Point defects in crystals that contain germanium: maximum atomic spin moment and gap between filled and empty levels

Each row is one of 8 point defects in crystals that contain germanium, and the columns give its maximum atomic spin moment and gap between filled and empty levels as calculated with TPSS using VASP. All structures had first been relaxed with a separate method, PBEsol.

\begin{tabular}{lrrrr}
\hline
crystal & crystal structure & defect & max. spin moment of an atom (μB) & gap between filled and empty levels (eV) \\
\hline
GeC3O8 & C2 & Ga-doped, cell of 24 atoms & 0.2 & 0.00 \\
SiGeSnN4 & Cc & Ga-doped, cell of 28 atoms & 0.1 & 0.00 \\
Si3Ge3N8 & C2 & N vacancy (site 4 of 4), cell of 27 atoms & 0.2 & 0.03 \\
Ge3N4 & P6\_3/m & N interstitial, cell of 29 atoms & 0.3 & 0.63 \\
Co4Si3Ge & R3 & Ge vacancy, cell of 31 atoms & 0.5 & 0.00 \\
Si3GeO8 & P-4 & Ga-doped, cell of 24 atoms & 0.4 & 0.46 \\
Si2GeN4 & P2\_1/m & S-doped, cell of 28 atoms & 0.1 & 0.13 \\
SiGeSn2O8 & Cmm2 & Sn vacancy (site 1 of 2), cell of 23 atoms & 0.5 & 0.00 \\
\hline
\end{tabular}

There is no clear tendency between gap between filled and empty levels and maximum atomic spin moment among these crystals.